## Ionisation energy and electron affinity for a set of films with (001) faces

Below you will find 10 films with (001) faces with their ionisation energy and electron affinity, all of them computed with PBE in GPAW. These values were computed on structures that had already been relaxed with PBEsol.

| crystal | crystal structure | film | ionisation energy (eV) | electron affinity (eV) |
|---|---|---|---|---|
| BaO(001) | rock salt | 16.8 Å | 3.093 | 1.0 |
| ZnSiO3(001) | C2/m | 11.0 Å | 7.577 | 4.6 |
| TiO2(001) | P4_2/mnm | 7.4 Å | 5.664 | 4.1 |
| MgZnO2(001) | I4_1/amd | 10.6 Å | 4.457 | 3.0 |
| GeTe(001) | rock salt | 4.3 Å | 4.202 | 3.7 |
| BaLa2HfO6(001) | – | 9 Å, La at the surface | 3.974 | 1.1 |
| GeSnO4(001) | P-42_1m | 12.2 Å | 5.845 | 5.7 |
| Na3PS4(001) | I-43m | 17.3 Å | 5.722 | 3.3 |
| K2MgH2F2(001) | I4/mmm | 19.9 Å | 4.276 | 0.8 |
| TiGe2O6(001) | C2 | 17.3 Å | 8.300 | 4.7 |

Crystals with a higher ionisation energy mostly have a larger electron affinity as well. This does not hold for MgZnO2(001) and GeTe(001). Although MgZnO2(001) has a higher ionisation energy, 4.457 eV against 4.202 eV, its electron affinity of 3.0 eV is smaller than the 3.7 eV of GeTe(001). The smallest electron affinity belongs to K2MgH2F2(001), at 0.8 eV. The largest belongs to GeSnO4(001), at 5.7 eV.